The following table gives minimum optical phonon frequency, mean nearest-neighbour distance and density for 12 crystals of space group P3. The values were obtained from SevenNet-l3i5 calculations performed with SevenNet.

| crystal | min. optical phonon at Γ (cm⁻¹) | mean nearest-neighbour distance (Å) | density (g/cm³) |
|---|---|---|---|
| Ta3Mo3C2N | 97.2 | 2.134 | 12.159 |
| Ta2NbC3 | 94.9 | 2.163 | 11.227 |
| Ta3W3C2N | 84.9 | 2.127 | 15.958 |
| Hf3Ta3C2N | 79.9 | 2.203 | 13.704 |
| Mg4Ta2O9 | 53.4 | 1.951 | 5.846 |
| Mg6Te4SeS | 48.7 | 2.638 | 3.413 |
| Zn6Te4SeS | 43.4 | 2.518 | 5.202 |
| HfSiGe2O8 | −43.8 | 1.713 | 3.325 |
| Si3SnO8 | −55.6 | 1.649 | 2.550 |
| SiGeSn2O8 | −78.9 | 1.731 | 3.114 |
| SiGe2PbO8 | −90.6 | 1.725 | 3.590 |
| Si3CO8 | −93.6 | 1.519 | 2.276 |

As a rule, though not without exception, the crystals with a higher minimum optical phonon frequency also show a higher density. The tendency does not hold for Ta3Mo3C2N compared with Ta3W3C2N. Although the minimum optical phonon frequency of Ta3Mo3C2N is higher, 97.2 cm⁻¹ as opposed to 84.9 cm⁻¹, its density of 12.159 g/cm³ is lower than the 15.958 g/cm³ of Ta3W3C2N. In terms of minimum optical phonon frequency, Ta3Mo3C2N (97.2 cm⁻¹) and Si3CO8 (−93.6 cm⁻¹) mark the two ends of the range.

Negative entries in the phonon frequency table represent imaginary frequencies, and a structure that shows them is not stable in the form given.